The table lists density, minimum direct gap and volume per atom for 12 crystals that contain cadmium, calculated with PBEsol in VASP 6.6.1.

| crystal | structure | density (g/cm³) | minimum direct gap (eV) | volume per atom (Å³) |
|---|---|---|---|---|
| MgZnCd4Te4Se2 | P3m1 | 5.44 | 0.445 | 30.740 |
| CdPb3S4 | R-3m | 7.43 | 0.506 | 24.098 |
| ZnCd5Se6 | R3 | 5.61 | 0.596 | 27.166 |
| Cd3SnTeSe3 | P3m1 | 5.44 | 0.605 | 31.303 |
| Zn2Al2CdO6 | R3m | 5.34 | 0.641 | 11.123 |
| Ba2CdHgO4 | Pmn2_1 | 7.85 | 0.720 | 17.236 |
| MgCdSn2P4 | I-4 | 4.15 | 0.866 | 24.938 |
| Mg2Zn2CdSe5 | R3m | 4.55 | 1.024 | 25.050 |
| MgCd4S5 | I-4 | 4.32 | 1.438 | 24.354 |
| Cd2H2BrClO2 | P3m1 | 5.03 | 1.584 | 15.444 |
| Mg3CdTe4 | Amm2 | 4.10 | 1.711 | 35.198 |
| Na6CdCl8 | Fm-3m | 2.53 | 4.134 | 23.322 |

Volume per atom and minimum direct gap show no clear relation in this table. The largest volume per atom belongs to Mg3CdTe4, at 35.198 Å³. The smallest volume per atom belongs to Zn2Al2CdO6, at 11.123 Å³.